Summary of Fermi velocity, lattice parameter a and density of states near the Fermi level for crystals with the rock-salt structure

For 12 crystals with the rock-salt structure, the Fermi velocity, lattice parameter a and density of states near the Fermi level were calculated with HSE06, using VASP. The results are given in the table below. The mean atomic mass is taken from the formula of each crystal and was not calculated.

```json
[
  {"crystal": "GaP", "mean atomic mass (u)": 50.35, "mean Fermi velocity (×10⁵ m/s)": 9.580, "a (Å)": 5.111, "DOS within 0.2 eV of the Fermi level (states/eV per atom)": 0.432},
  {"crystal": "HgTe", "mean atomic mass (u)": 164.09, "mean Fermi velocity (×10⁵ m/s)": 8.921, "a (Å)": 6.073, "DOS within 0.2 eV of the Fermi level (states/eV per atom)": 0.479},
  {"crystal": "AlTe", "mean atomic mass (u)": 77.29, "mean Fermi velocity (×10⁵ m/s)": 11.078, "a (Å)": 5.810, "DOS within 0.2 eV of the Fermi level (states/eV per atom)": 0.392},
  {"crystal": "SnSb", "mean atomic mass (u)": 120.23, "mean Fermi velocity (×10⁵ m/s)": 15.726, "a (Å)": 6.111, "DOS within 0.2 eV of the Fermi level (states/eV per atom)": 0.352},
  {"crystal": "TiP", "mean atomic mass (u)": 39.42, "mean Fermi velocity (×10⁵ m/s)": 7.391, "a (Å)": 4.940, "DOS within 0.2 eV of the Fermi level (states/eV per atom)": 0.465},
  {"crystal": "ZnTe", "mean atomic mass (u)": 96.49, "mean Fermi velocity (×10⁵ m/s)": 6.522, "a (Å)": 5.735, "DOS within 0.2 eV of the Fermi level (states/eV per atom)": 0.376},
  {"crystal": "TaP", "mean atomic mass (u)": 105.96, "mean Fermi velocity (×10⁵ m/s)": 8.985, "a (Å)": 5.017, "DOS within 0.2 eV of the Fermi level (states/eV per atom)": 0.556},
  {"crystal": "YS", "mean atomic mass (u)": 60.48, "mean Fermi velocity (×10⁵ m/s)": 10.456, "a (Å)": 5.497, "DOS within 0.2 eV of the Fermi level (states/eV per atom)": 0.379},
  {"crystal": "YTe", "mean atomic mass (u)": 108.25, "mean Fermi velocity (×10⁵ m/s)": 9.629, "a (Å)": 6.130, "DOS within 0.2 eV of the Fermi level (states/eV per atom)": 0.479},
  {"crystal": "YSe", "mean atomic mass (u)": 83.94, "mean Fermi velocity (×10⁵ m/s)": 10.013, "a (Å)": 5.731, "DOS within 0.2 eV of the Fermi level (states/eV per atom)": 0.424},
  {"crystal": "InTe", "mean atomic mass (u)": 121.21, "mean Fermi velocity (×10⁵ m/s)": 10.639, "a (Å)": 6.206, "DOS within 0.2 eV of the Fermi level (states/eV per atom)": 0.431},
  {"crystal": "PdTe", "mean atomic mass (u)": 117.01, "mean Fermi velocity (×10⁵ m/s)": 11.908, "a (Å)": 5.539, "DOS within 0.2 eV of the Fermi level (states/eV per atom)": 0.486}
]
```

- The largest lattice parameter a in the table belongs to InTe (6.206 Å), and the smallest belongs to TiP (4.940 Å).
- In most cases, a larger lattice parameter a goes together with a higher mean atomic mass.
- One exception: AlTe has a larger lattice parameter a than TaP (5.810 Å against 5.017 Å), while the mean atomic mass of AlTe is lower (77.29 u against 105.96 u).
- The same departure from the tendency is seen for ZnTe relative to PdTe. ZnTe has a larger lattice parameter a, 5.735 Å as opposed to 5.539 Å. Its mean atomic mass is nevertheless lower, at 96.49 u compared with 117.01 u for PdTe.
- Splitting the table by whether the crystals contain phosphorus gives 3 crystals with a mean lattice parameter a of 5.023 Å, and a mean of 5.870 Å for the rest.